# Table of mean nearest-neighbour distance, band gap, density and density of states near the Fermi level for crystals of four elements

For 6 crystals of four elements, mean nearest-neighbour distance, band gap, density and density of states near the Fermi level were computed with HSE12s, using the unnamed plane-wave code, and are collected below.

| crystal | structure | mean nearest-neighbour distance (Å) | band gap (eV) | density (g/cm³) | DOS within 0.2 eV of the Fermi level (states/eV per atom) |
|---|---|---|---|---|---|
| CdAu2GeTe4 | I-42m | 2.683 | 0.0 | 7.16 | 0.015 |
| SrYFe2O5 | P4/mmm | 2.097 | 0.0 | 5.55 | 0.051 |
| CdAu2SnTe4 | I-42m | 2.763 | 0.0 | 7.10 | 0.018 |
| CaYFe2O5 | P4/mmm | 2.083 | 0.0 | 4.93 | 0.030 |
| BaYFe2O5 | P4/mmm | 2.119 | 0.0 | 6.09 | 0.057 |
| Cu3AsSe3S | R3m | 2.314 | 0.0 | 5.31 | 0.118 |

- Range of density: from 4.93 g/cm³ for CaYFe2O5 up to 7.16 g/cm³ for CdAu2GeTe4.
- As a rule, though with exceptions, the mean nearest-neighbour distance is larger in crystals whose density is higher.
- An exception is CdAu2GeTe4 against CdAu2SnTe4. Its density is higher (7.16 g/cm³ against 7.10 g/cm³), yet its mean nearest-neighbour distance is smaller (2.683 Å against 2.763 Å).